# Table of Fermi velocity and lattice parameter a for crystals of space group P4mm that contain aluminium

The table lists the Fermi velocity and lattice parameter a of 7 crystals of space group P4mm that contain aluminium, calculated with LDA in GPAW.

| crystal | mean Fermi velocity (×10⁵ m/s) | a (Å) |
|---|---|---|
| TiTaAlRu | 2.6 | 2.92 |
| TaAlCoRu | 3.3 | 3.04 |
| AlGaNiRu | 5.4 | 2.96 |
| Al2CuAg | 8.7 | 2.77 |
| LiZnAl | 9.2 | 2.72 |
| ZnAlGe | 11.2 | 2.80 |
| ZnAlGa | 12.4 | 2.76 |

On the whole, the lattice parameter a falls as the Fermi velocity rises, though not in every case. An exception is TaAlCoRu: its Fermi velocity is higher than that of TiTaAlRu (3.3 ×10⁵ m/s against 2.6 ×10⁵ m/s), yet its lattice parameter a is larger (3.04 Å against 2.92 Å). In the table, the largest lattice parameter a belongs to TaAlCoRu (3.04 Å) and the smallest lattice parameter a to LiZnAl (2.72 Å). For the 3 crystals that contain ruthenium, the lattice parameter a averages 2.97 Å. The remaining crystals average 2.76 Å.